**Volume per atom, formation energy and density of crystals that contain silicon: Calculated Values**

Calculated with MS-PBEl in VASP, the volume per atom, formation energy and density of 9 crystals that contain silicon are collected in the table below. Unlike the other columns, the mean atomic mass follows directly from the formula.

| crystal | mean atomic mass (u) | volume per atom (Å³) | formation energy (eV/atom) | density (g/cm³) |
|---|---|---|---|---|
| Nb2PtSi2 (Immm) | 87 | 15.2 | -0.737 | 9.5 |
| Zr2AlSi2 (Immm) | 53 | 17.2 | -0.736 | 5.1 |
| Nb2Co2SiGe (P-4m2) | 67 | 14.8 | -0.587 | 7.5 |
| Nb2CuSi2 (Immm) | 61 | 14.5 | -0.493 | 7.0 |
| FeSi (CsCl type) | 42 | 10.2 | -0.462 | 6.8 |
| Mo2Si3Ge (Amm2) | 58 | 13.8 | -0.368 | 7.0 |
| Mg7CdSi4 (P-43m) | 33 | 21.5 | -0.101 | 2.5 |
| TaWSi2C4 (P3m1) | 59 | 12.0 | 0.186 | 8.1 |
| MgCd7Si4 (P-43m) | 77 | 21.9 | 0.221 | 5.8 |

In most pairs, the crystal with the higher mean atomic mass also has the higher density. Compare MgCd7Si4 with TaWSi2C4: the mean atomic mass is 77 u against 59 u, while the density is 5.8 g/cm³ against 8.1 g/cm³, so MgCd7Si4 has the lower density despite the higher mean atomic mass. MgCd7Si4 is less dense than TaWSi2C4 although its atoms are heavier. The reason is volume: each atom of MgCd7Si4 occupies 21.9 Å³, against 12.0 Å³ for TaWSi2C4. Since density is mean atomic mass over volume per atom, the extra volume outweighs the extra mass. At 9.5 g/cm³, the density of Nb2PtSi2 is the highest in the set, and at 2.5 g/cm³, that of Mg7CdSi4 is the lowest.